For 8 crystals of space group P6_3/mmc, the table gives band gap, shear modulus and elastic constant C13. Everything in it was computed with r2SCAN+rVV10 in the unnamed plane-wave code.

| crystal | band gap (eV) | shear modulus (GPa) | C13 (GPa) |
|---|---|---|---|
| WO2 | 1.2 | 68.85 | 13.7 |
| WS2 | 1.1 | 43.24 | 10.1 |
| WSe2 | 1.1 | 37.93 | 10.8 |
| WTe2 | 1.0 | 32.47 | 11.2 |
| InTe | 0.7 | 13.19 | 9.6 |
| TaB2 | 0.0 | 248.86 | 144.2 |
| VB2 | 0.0 | 245.53 | 122.5 |
| WB2 | 0.0 | 237.38 | 202.8 |

The shear modulus ranges from 13.19 GPa for InTe up to 248.86 GPa for TaB2. Broadly, the crystals with a higher shear modulus are the ones with a higher elastic constant C13, though there are exceptions. A case that breaks the pattern is WS2. Its shear modulus is higher than that of WTe2 (43.24 GPa vs. 32.47 GPa), and still its elastic constant C13 is lower, 10.1 GPa against 11.2 GPa for WTe2.